# Films that contain tungsten: density of states near the Fermi level and surface energy

For 8 films that contain tungsten, density of states near the Fermi level and surface energy were calculated with PBEsol using VASP. The results are tabulated below.

```
crystal,crystal structure,film,DOS within 0.2 eV of the Fermi level (states/eV per atom),surface energy (J/m²)
TaWSi4(010),Cmmm,16.0 Å,0.4,2.485
HfNi4W(100),C2/m,7.8 Å,0.9,2.618
Zr3Ru2WSi3(010),Amm2,5.9 Å,0.9,2.746
HfCoW(110),Fmmm,8.5 Å,1.0,2.792
WMo5(100),P2/m,10.8 Å,0.6,3.321
TiW2(100),Fmmm,4.7 Å,1.1,3.326
TiW4(010),Fmmm,6.7 Å,1.1,3.346
TaW3(110),Fm-3m,6.7 Å,1.0,3.538
```

The highest surface energy is found for TaW3(110) and the lowest surface energy for TaWSi4(010), at 3.538 J/m² and 2.485 J/m². A higher density of states near the Fermi level generally goes with a higher surface energy in this set. Against this tendency, TiW2(100) has a higher density of states near the Fermi level than TaW3(110) (1.1 states/eV per atom against 1.0 states/eV per atom) and still a lower surface energy (3.326 J/m² against 3.538 J/m²).